# Table of formation energy, Debye temperature and Poisson's ratio for crystals of space group R-3m

The table lists formation energy, Debye temperature and Poisson's ratio for 9 crystals of space group R-3m. All values were calculated at the PBEsol level with ABINIT 10.8.3.

| crystal | formation energy (eV/atom) | elastic Debye temperature (K) | Poisson's ratio |
|---|---|---|---|
| Cs2BrCl | -1.97 | 122.9 | 0.304 |
| CdPbSe2 | -0.50 | 201.8 | 0.325 |
| CaPbF4 | -3.17 | 294.6 | 0.343 |
| KAsS2 | -0.60 | 358.6 | 0.245 |
| Sc4C3 | -0.33 | 470.2 | 0.352 |
| ScInN2 | -0.95 | 594.1 | 0.263 |
| ScGaN2 | -1.12 | 654.2 | 0.292 |
| Lu2ZrB6 | -0.87 | 723.0 | 0.122 |
| ScAlN2 | -1.69 | 956.1 | 0.215 |

The highest Debye temperature in the table belongs to ScAlN2, at 956.1 K. The lowest belongs to Cs2BrCl, at 122.9 K. Crystals with a higher Debye temperature mostly have a lower Poisson's ratio.

Sc4C3 breaks the pattern when set beside Cs2BrCl. Its Debye temperature is higher (470.2 K against 122.9 K). Its Poisson's ratio, however, is higher (0.352 against 0.304). The comparison of ScGaN2 with KAsS2 gives one more exception. Here ScGaN2 has the higher Debye temperature of the two, at 654.2 K compared with 358.6 K. But ScGaN2 has a higher Poisson's ratio, at 0.292 compared with 0.245 for KAsS2. The mean Debye temperature is 734.8 K for the 3 crystals that contain nitrogen. It is 361.9 K for all other entries. The series ScAlN2 956.1 K, ScGaN2 654.2 K, ScInN2 594.1 K changes one element down a group. The Debye temperature goes down with every step.